## Band gaps of crystals of space group Pmma that contain oxygen

For 11 crystals of space group Pmma that contain oxygen, the band gaps given here were calculated with PBE, using VASP. The mean atomic mass is included for comparison. It follows from the formula and was not calculated. The band gaps given by PBE are as a rule smaller than measured band gaps. Calculations of this kind do not show whether all of these crystals can be made, and some of them exist only on paper.

| crystal | mean atomic mass (u) | band gap (eV) |
|---|---|---|
| NbVO4 | 34.64 | 0.0 |
| TaWO5 | 63.54 | 0.0 |
| WSeO6 | 44.85 | 0.0 |
| InAgO2 | 63.67 | 0.0 |
| VWO5 | 44.97 | 0.0 |
| WMoO6 | 46.97 | 0.2 |
| Li2BiSbO4 | 51.08 | 0.4 |
| LaZrNO2 | 55.23 | 1.4 |
| LiSbO2 | 40.17 | 1.7 |
| Sr2ZrHfO6 | 54.09 | 3.7 |
| HfSiO4 | 45.10 | 4.3 |

The 4 crystals that contain tungsten have a mean band gap of 0.1 eV, and the others one of 1.6 eV. In this table, the band gap and the mean atomic mass show no clear relation to each other.